**Crystals that contain sulfur, calculated band gaps**

The following band gaps values were obtained from Quantum ESPRESSO 7.5 calculations with PBEsol. The set comprised 16 crystals that contain sulfur. All calculations used structures previously relaxed at the rev-vdW-DF2 level. Unlike the other columns, the mean atomic mass came directly from the composition.

```
crystal            mean atomic mass (u)  band gap (eV)
ZnPbS2 (P-6m2)                       84           0.92
PtSnSe2S2 (Cm)                       89           0.30
PbS (rock salt)                     120           0.31
Sc2Ge2S5 (P-3m1)                     44           0.85
Mo4TeSe5S2 (P3m1)                    81           0.18
CdSn3S4 (P4mm)                       75           0.00
ReWS4 (P-6m2)                        83           0.00
PbSnS2 (R-3m)                        98           0.00
GeSn3S4 (Cm)                         70           0.60
SnSb2Te2S2 (R3m)                     97           0.00
HgPbSeS (P6_3mc)                    130           0.52
W4TeSe5S2 (P3m1)                    110           0.33
WSeS (R3m)                           98           0.90
ReMoS4 (Cm)                          68           0.00
GaGe2SbS5 (P3m1)                     55           0.25
GeSb4S4 (P-3m1)                      76           0.00
```

Sorting the entries by band gap did not bring any order into the mean atomic mass. Measured band gaps were usually larger than those obtained with PBEsol.